### Table of minimum direct gap and effective hole mass for crystals of three elements

This table collects calculated minimum direct gap and effective hole mass for 12 crystals of three elements. The method throughout is TASK, and the program is VASP 6.6.1. All structures were first relaxed with PBEsol. Only then were the listed properties calculated, with a different method. The mean atomic mass listed here follows from the formula alone and is not an output of the calculations.

```
crystal	structure	minimum direct gap (eV)	hole mass (mₑ)	mean atomic mass (u)
NaGaS2	I-42d	4.620	0.83	39.21
KTlO	C2/m	3.187	1.82	86.49
Hf2SeN2	Immm	2.897	0.54	92.79
AgGaS2	I-42d	2.297	0.65	60.43
CsNbS3	Amm2	2.164	0.85	64.40
GaCuS2	I-42d	1.930	0.57	49.35
LiAgS	half-Heusler	1.771	0.39	48.96
Hf2TeN2	Immm	1.653	0.69	102.52
RbNbS3	Amm2	1.557	0.61	54.91
Tl3BiSe3	R3m	1.554	0.43	151.29
B3AsP2	Pmm2	1.494	0.22	28.22
GaAuS2	I-42d	0.908	0.37	82.70
```

Among these crystals the effective hole mass is largest for KTlO and smallest for B3AsP2, with values of 1.82 mₑ and 0.22 mₑ. As a rule, crystals with a larger minimum direct gap also have a larger effective hole mass, though the tendency is not strict. Hf2SeN2 and Hf2TeN2 show an exception. The minimum direct gap is larger for Hf2SeN2 (2.897 eV, against 1.653 eV for Hf2TeN2), yet the effective hole mass of Hf2SeN2 is smaller: 0.54 mₑ against 0.69 mₑ.